Calculated elastic constant C13, elastic constant C44 and mean nearest-neighbour distance for crystals of space group P6/mmm

We consider 8 crystals of space group P6/mmm. Their elastic constant C13, elastic constant C44 and mean nearest-neighbour distance were computed in the unnamed plane-wave code at the PBE level and are listed below.

| crystal | C13 (GPa) | C44 (GPa) | mean nearest-neighbour distance (Å) |
|---|---|---|---|
| LaAg3Si2 | 58.4 | 33.5 | 2.7692 |
| ZrBe5 | 53.2 | 160.0 | 2.2497 |
| HfBe5 | 48.8 | 163.2 | 2.2345 |
| MoO3 | 32.9 | 54.1 | 1.9095 |
| WO3 | 31.4 | 60.0 | 1.9145 |
| LiHgC12 | -0.1 | 0.1 | 1.7047 |
| LiCdC12 | -0.2 | 0.1 | 1.7043 |
| LiZnC12 | -0.2 | 0.1 | 1.7003 |

A trend is visible. Crystals with a larger mean nearest-neighbour distance mostly show a higher elastic constant C13. Compare WO3 and MoO3. The mean nearest-neighbour distance of WO3 is larger, at 1.9145 Å against 1.9095 Å. Yet its elastic constant C13 is lower: 31.4 GPa against 32.9 GPa. Consider the 3 crystals that contain carbon. Their mean elastic constant C13 is -0.2 GPa. The remaining crystals average 44.9 GPa.